### Results for films that contain platinum: work function and density of states near the Fermi level

We calculated the work function and density of states near the Fermi level of 10 films that contain platinum. The calculations used LDA and were run in SIESTA. All structures come from an earlier relaxation with PBEsol.

| crystal | crystal structure | film | work function (eV) | DOS within 0.2 eV of the Fermi level (states/eV per atom) |
|---|---|---|---|---|
| BaZnGaPt(11-20) | R3m | 8.8 Å | 2.649 | 0.64 |
| Mg2PtSi(10-10) | P6_3/mmc | 3.7 Å | 2.819 | 0.43 |
| ZrPtGe2(100) | Pmn2_1 | 8.1 Å | 4.225 | 0.50 |
| HfPtGe2(100) | Pmn2_1 | 7.6 Å | 4.472 | 0.56 |
| AlIn3Pt2(010) | Cmmm | 6.3 Å | 4.507 | 0.47 |
| Co3PdPt2O6(010) | C2/m | 4.2 Å | 4.708 | 1.01 |
| Co2NiPt(001) | – | 9 Å, Ni at the surface | 4.793 | 1.41 |
| MnCoNiPt(110) | Pmm2 | 8.5 Å | 5.029 | 1.29 |
| NiPt(11-20) | R-3m | 5.4 Å | 5.053 | 1.89 |
| Fe2PdPt(110) | Pmmm | 4.3 Å | 5.125 | 0.92 |

In general, a larger work function goes with a higher density of states near the Fermi level. Compare AlIn3Pt2(010) with BaZnGaPt(11-20). The work function is 4.507 eV for AlIn3Pt2(010) and 2.649 eV for BaZnGaPt(11-20). The density of states near the Fermi level is 0.47 states/eV per atom for AlIn3Pt2(010) and 0.64 states/eV per atom for BaZnGaPt(11-20), so it is lower for the crystal with the larger work function.

NiPt(11-20) and Fe2PdPt(110) are close in work function, at 5.053 eV and 5.125 eV. In density of states near the Fermi level they are far apart, at 1.89 states/eV per atom and 0.92 states/eV per atom. Of the crystals in the table, 3 contain nickel. They average 1.53 states/eV per atom in density of states near the Fermi level. The remaining crystals average 0.65 states/eV per atom. Of all crystals in the table, NiPt(11-20) has the highest density of states near the Fermi level and Mg2PtSi(10-10) the lowest.